This table covers 9 crystals of two elements. For each crystal it gives shear modulus, elastic constant C12 and minimum direct gap. The values come from LDA calculations run in Quantum ESPRESSO 7.5.

| crystal | structure | shear modulus (GPa) | C12 (GPa) | minimum direct gap (eV) |
|---|---|---|---|---|
| MgCl2 | R-3m | 14 | 20.2 | 5.365 |
| CdTe | wurtzite | 15 | 38.7 | 0.619 |
| CdS | wurtzite | 18 | 57.7 | 0.979 |
| ZnTe | wurtzite | 26 | 42.5 | 1.317 |
| MgH2 | rutile | 34 | 44.9 | 4.367 |
| RuSi | P2_13 | 112 | 188.4 | 0.333 |
| WO3 | P6/mmm | 119 | 96.8 | 1.359 |
| BP | wurtzite | 169 | 66.1 | 2.724 |
| NbN | I4_1md | 258 | 168.9 | 0.642 |

As a rule, the elastic constant C12 is higher in crystals whose shear modulus is higher. BP and RuSi are an example of an exception. Although the shear modulus of BP is higher, at 169 GPa against 112 GPa, its elastic constant C12 is lower, at 66.1 GPa against 188.4 GPa.